**Survey of bulk modulus and Young's modulus across crystals of three elements**

Listed below are the bulk modulus and Young's modulus of 8 crystals of three elements, as obtained from calculations at the PET-OMat-S level with UPET.

| crystal | structure | bulk modulus (GPa) | Young's modulus (GPa) |
|---|---|---|---|
| GaIn5P6 | Pm | 60.6 | 83 |
| Ti2NbAl5 | Pmm2 | 116.3 | 180 |
| MnZnBe4 | F-43m | 133.3 | 214 |
| TiVSi | P4/nmm | 148.5 | 140 |
| Fe3Co3Ni2 | P2/c | 168.0 | 168 |
| Si3SnC4 | P3m1 | 174.6 | 333 |
| TaVO4 | P2_1/c | 205.3 | 256 |
| Zr5HfN6 | C2/m | 238.1 | 329 |

In the majority of cases, the crystals of higher Young's modulus are also those of higher bulk modulus. Ti2NbAl5 and TiVSi go against this tendency. Ti2NbAl5 has the higher Young's modulus of the two (180 GPa against 140 GPa). Yet its bulk modulus is lower: 116.3 GPa against 148.5 GPa. The comparison of MnZnBe4 with Fe3Co3Ni2 gives a further exception. With 214 GPa, the Young's modulus of MnZnBe4 is higher than the 168 GPa of Fe3Co3Ni2, whereas the bulk modulus of MnZnBe4, at 133.3 GPa, is lower than that of Fe3Co3Ni2, at 168.0 GPa. Of all entries, Si3SnC4 has the highest Young's modulus and GaIn5P6 the lowest Young's modulus, at 333 GPa and 83 GPa respectively.